**Table of volume per atom, band gap and density for a set of crystals that contain bromine**

For this screening we calculated the volume per atom, band gap and density of 8 crystals that contain bromine using PW91 as implemented in GPAW, and the results are collected in the table. The mean atomic mass listed for each crystal is fixed by its formula and is not an outcome of the calculations.

```
crystal                     volume per atom (Å³)  band gap (eV)  mean atomic mass (u)  density (g/cm³)
LiNiBrO6 (P312)                             10.8           0.98                 26.84            4.127
Sr2H2BrCl (P4mm)                            21.1           4.08                 48.77            3.843
CaPdBr6 (R-3)                               29.9           0.71                 78.24            4.351
Cs2SnBr6 (Fm-3m)                            39.3           1.44                 95.99            4.055
CsCdBr3 (cubic perovskite)                  35.1           0.66                 97.01            4.584
CsBr (CsCl type)                            42.0           4.27                106.41            4.210
CsPbBr3 (cubic perovskite)                  43.2           1.72                115.96            4.460
Cs4I3Br (Im-3m)                             48.6           3.78                124.03            4.242
```

Cs4I3Br stands out with the largest volume per atom in the table (48.6 Å³), and LiNiBrO6 has the smallest volume per atom (10.8 Å³). As a rule, though not without exceptions, a crystal with a higher mean atomic mass in this table also has a larger volume per atom. Not every crystal fits, though. CsCdBr3 has a mean atomic mass of 97.01 u against 95.99 u for Cs2SnBr6, but its volume per atom, at 35.1 Å³, is smaller than the 39.3 Å³ of Cs2SnBr6. For the 5 entries that contain caesium, the mean volume per atom comes to 41.6 Å³, while the remaining crystals average 20.6 Å³.